## Calculated Poisson's ratios for crystals of space group P-6m2

I ran LDA calculations in CP2K for 8 crystals of space group P-6m2, and the table gives their Poisson's ratios. The mean atomic mass is fixed by the formula of each crystal, so it is not an output of the calculations.

```
crystal,mean atomic mass (u),Poisson's ratio
Cr3Ge2,60.2,0.35
Fe3Ge2,62.6,0.30
ScAlIn2O6,39.8,0.32
AlBPN,20.7,0.25
SiC,20.0,0.18
Mo2Te3Se,108.9,0.21
GaTe,98.7,0.24
B2PN,16.7,0.28
```

Across the table, the Poisson's ratio and the mean atomic mass vary without a clear pattern between them. Of the crystals in the table, Cr3Ge2 has the highest Poisson's ratio, at 0.35, and SiC has the lowest Poisson's ratio, at 0.18.